# Computed defect formation energy, outward shift of the neighbours and maximum shift of a host atom for point defects in crystals that contain aluminium

This table covers 10 point defects in crystals that contain aluminium. It shows the defect formation energy, outward shift of the neighbours and maximum shift of a host atom of each. The values were computed with PET-OMAD-S, using UPET.

```
crystal     crystal structure                                                      defect  defect formation energy (eV)  mean outward shift of neighbours (Å)  max. shift of a host atom (Å)
V3Al3N8                   P-6                          Al-on-V antisite, cell of 28 atoms                         0.844                                  0.09                           0.77
Al4Co2CuRu             I4/mmm                         Cu-on-Ru antisite, cell of 32 atoms                         0.923                                  0.01                           0.02
Al2Cu               CdI2 type                                Cu vacancy, cell of 26 atoms                         0.685                                 -0.01                           0.10
Ta2NbAl9                 C2/m                                Ta vacancy, cell of 23 atoms                         1.942                                 -0.03                           0.15
NaAlSi                 P4/nmm                         Al-on-Si antisite, cell of 24 atoms                         0.842                                 -0.03                           0.09
TiNbAl6                  C2/m  Al vacancy (next to 8 Al, 1 Nb and 3 Ti), cell of 23 atoms                         2.355                                 -0.03                           0.08
Nb6AlIn                  Pm-3                         Nb-on-In antisite, cell of 32 atoms                         0.032                                 -0.04                           0.04
AlAg                  WC type                                Ag vacancy, cell of 35 atoms                         0.510                                 -0.05                           0.08
Y2AlInN4                  R3m                         Al-on-In antisite, cell of 32 atoms                        -2.148                                 -0.12                           0.47
ScAlCu2O4                C2/m                         Al-on-Sc antisite, cell of 32 atoms                         1.242                                 -0.14                           0.15
```

The Al-on-V antisite in V3Al3N8 has the largest maximum shift of a host atom in the table, at 0.77 Å. The Cu-on-Ru antisite in Al4Co2CuRu has the smallest, at 0.02 Å. The outward shift of the neighbours does not follow the maximum shift of a host atom in any clear way here. We treat neutral defects only. Atoms are exchanged with the pure elements in the energies given.